Listed below are 11 crystals of space group P4/mmm that contain nickel together with their mean nearest-neighbour distance and elastic constant C12. These values were obtained from calculations with MACE-MPA-0 performed in MACE 0.3.16.

```
crystal    mean nearest-neighbour distance (Å)  C12 (GPa)
CoNi6Pt                                  2.497      180.0
Hf2NiRu                                  2.778      116.0
La2NiSiO6                                2.001      115.5
In3Ni                                    2.864       52.8
Fe2Ni3Pt                                 2.539       80.9
Ti2ZnNi                                  2.641      118.9
TiCo2Ni                                  2.542      151.7
CoNiW2                                   2.558      368.8
Fe4Co3Ni                                 2.467       72.1
CoNi9Pt2                                 2.519      175.7
V13Ni3                                   2.555      162.9
```

Among these crystals, In3Ni had the lowest elastic constant C12 (52.8 GPa) and CoNiW2 the highest (368.8 GPa). Within this set of crystals, the mean nearest-neighbour distance and the elastic constant C12 showed no clear connection. For Fe2Ni3Pt and CoNiW2, the mean nearest-neighbour distance nearly coincided (2.539 Å against 2.558 Å), but the elastic constant C12 did not (80.9 GPa against 368.8 GPa). Separating the 5 crystals that contain cobalt from the others gave a mean elastic constant C12 of 189.7 GPa for the former and 107.8 GPa for the latter.